### Computed longitudinal speed of sound, Young's modulus, maximum atomic spin moment and Poisson's ratio for a set of crystals of four elements

The following table contains the calculated longitudinal speed of sound, Young's modulus, maximum atomic spin moment and Poisson's ratio for 9 crystals of four elements. All values were obtained with LDA in the unnamed plane-wave code.

```
crystal              longitudinal speed of sound (km/s)  Young's modulus (GPa)  max. spin moment of an atom (μB)  Poisson's ratio
ZnFe2Co4Si (P4/mmm)                                 6.6                 269.81                               2.7             0.32
ZnFe2Co4Si (P4/nmm)                                 6.6                 264.96                               2.6             0.32
MnAlNiIr (Pmmm)                                     5.5                 225.12                               3.3             0.33
MnGaNiRh (Pmmm)                                     5.8                 216.75                               3.4             0.33
MnCoRhGe (F-43m)                                    5.9                 213.21                               3.3             0.35
MnAlNiRh (Pmmm)                                     6.1                 199.87                               3.4             0.34
MnAlNiAu (Pmmm)                                     5.1                 195.55                               2.9             0.32
MnInNiRh (Pmmm)                                     5.3                 194.26                               3.6             0.33
V4FeCuO12 (P-1)                                     4.4                  66.41                               3.4             0.22
```

On the whole, the maximum atomic spin moment and the Young's modulus moved in opposite directions: crystals whose maximum atomic spin moment was larger mostly had a lower Young's modulus. Compared with MnAlNiAu, MnGaNiRh had a larger maximum atomic spin moment (3.4 μB against 2.9 μB) but a higher Young's modulus (216.75 GPa against 195.55 GPa), contrary to the trend.

With 3.6 μB, MnInNiRh showed the largest maximum atomic spin moment of all entries. At the other end, the maximum atomic spin moment of ZnFe2Co4Si (P4/nmm) was 2.6 μB. The 3 crystals that contain cobalt had a mean maximum atomic spin moment of 2.9 μB, compared with 3.3 μB for the remainder.